**Calculated maximum atomic spin moment and maximum gap near the Fermi level of point defects in crystals that contain oxygen**

The table lists maximum atomic spin moment and maximum gap near the Fermi level for 20 point defects in crystals that contain oxygen. All values were calculated with LDA in SIESTA. Structures were relaxed beforehand with PBE, not with the method used here.

```
crystal,crystal structure,defect,max. spin moment of an atom (μB),max. gap near the Fermi level (eV)
ScInO3,R32,"In vacancy, cell of 39 atoms",0.50,2.5
PbTiO3,Cmm2,"P-doped, −2.4% biaxial strain in the (110) plane, cell of 40 atoms",0.48,0.4
ZnAl4CdO8,F-43m,"Al vacancy, cell of 27 atoms",0.46,2.7
ScHO2,Pnma,"Sc vacancy, cell of 31 atoms",0.62,3.3
HfGeO4,I4_1/a,"In-doped, cell of 24 atoms",0.11,3.6
Al3GaO6,Cm,"Al vacancy (site 2 of 3), cell of 29 atoms",0.50,3.5
KNbO3,P4mm,"O vacancy (6-fold site), cell of 29 atoms",0.00,1.5
MgCdO2,P3m1,"Cd vacancy, cell of 35 atoms",0.37,0.9
MgZnO2,Cm,"Mg vacancy (site 3 of 4), cell of 31 atoms",0.43,1.7
Ga2CdO4,spinel,"Zn-doped, cell of 28 atoms",0.13,1.1
Ba2HfTiO6,Amm2,8.33% N,0.75,1.8
HfSiO4,F-43m,"Ag-doped, cell of 24 atoms",0.20,2.8
GaInO3,R3c,"Ga vacancy, cell of 39 atoms",0.42,1.4
SnSiO4,Cmmm,"3.12% N, +3% biaxial strain in the (010) plane",0.72,0.7
NbBO4,I4_1/amd,"Nb vacancy, cell of 35 atoms",0.58,1.8
AlGaO3,Cm,16.7% N,0.71,2.2
GaBO3,R-3c,"B vacancy, cell of 39 atoms",0.84,2.7
Zr3HfO8,P-4m2,16.7% Ta,0.51,3.7
ZrO2,rutile,"Zr vacancy, cell of 23 atoms",0.69,3.1
Y2O3,R-3c,"Y vacancy, cell of 29 atoms",0.53,4.1
```

Of all entries, the B vacancy in GaBO3 has the largest maximum atomic spin moment (0.84 μB) and the O vacancy in KNbO3 the smallest (0.00 μB). The maximum gap near the Fermi level and the maximum atomic spin moment appear unrelated here.